Calculated values of defect formation energy and maximum shift of a host atom are given below for 9 sulfur vacancies in crystals that contain sulfur. All calculations used PET-OMat-S and were run in UPET.

| crystal | crystal structure | defect | defect formation energy (eV) | max. shift of a host atom (Å) |
|---|---|---|---|---|
| Sr4Se3S | Pm-3m | S vacancy, cell of 31 atoms | 4.7 | 0.1 |
| Mg2Zn2SeS3 | P3m1 | S vacancy (next to 1 Mg and 3 Zn), cell of 31 atoms | 3.7 | 1.0 |
| Sc4Se3S3 | – | S vacancy (3-fold site), sheet, cell of 19 atoms | 3.5 | 0.2 |
| MoTeS | – | S vacancy, sheet, cell of 35 atoms | 3.2 | 0.1 |
| BaZrS3 | Pnma | S vacancy (next to 1 Zr), cell of 39 atoms | 2.9 | 0.4 |
| Zn5CdSeS5 | P3m1 | S vacancy (site 5 of 5), cell of 35 atoms | 1.9 | 0.5 |
| Zr2HfGeS8 | P-42m | S vacancy (3-fold site), cell of 23 atoms | 1.5 | 1.1 |
| KS | P-62m | S vacancy (site 1 of 2), cell of 35 atoms | 0.9 | 0.9 |
| GdS | rock salt | S vacancy, cell of 31 atoms | 0.4 | 0.0 |

The maximum shift of a host atom shows no clear dependence on the defect formation energy in these results. The S vacancy in Zr2HfGeS8 shows the largest maximum shift of a host atom in the table, at 1.1 Å, whilst the S vacancy in GdS shows the smallest, at 0.0 Å.

All defects are taken as neutral. Energies refer to exchange of atoms with the pure elements.